In the table that follows, 7 crystals of space group P6/mmm are listed together with their volume per atom and density, as calculated with r2SCAN in VASP.

| crystal | volume per atom (Å³) | density (g/cm³) |
|---|---|---|
| ZrFe6Ge6 | 13.94 | 7.899 |
| LaZn3Si2 | 18.12 | 5.974 |
| Sr2PtGe3 | 33.94 | 4.796 |
| Ba2PtGe3 | 40.97 | 4.644 |
| NbMoB4 | 8.97 | 7.157 |
| LuPt5 | 17.87 | 17.821 |
| Ca2PtGe3 | 28.36 | 4.813 |

As a rule, though not without exceptions, the crystals with the higher densities are those with the smaller volumes per atom. The tendency does not hold for LuPt5 and NbMoB4. Here LuPt5 has the higher density (17.821 g/cm³, against 7.157 g/cm³ for NbMoB4), but its volume per atom, 17.87 Å³, is larger than the 8.97 Å³ found for NbMoB4.

The atoms of LuPt5 are heavier on average than those of NbMoB4, with a mean atomic mass of 191.73 u compared with 38.68 u. This is sufficient to make LuPt5 the denser of the two, even though its volume per atom is the larger. The 4 crystals that contain germanium have a mean density of 5.538 g/cm³, while the mean for the remaining crystals is 10.317 g/cm³. Of all entries, the density of LuPt5 is the highest, with 17.821 g/cm³. The density of Ba2PtGe3 is the lowest, with 4.644 g/cm³. In the series Ca2PtGe3 4.813 g/cm³, Sr2PtGe3 4.796 g/cm³, Ba2PtGe3 4.644 g/cm³, in which a single element is replaced by the next one down its group, the density falls at each step.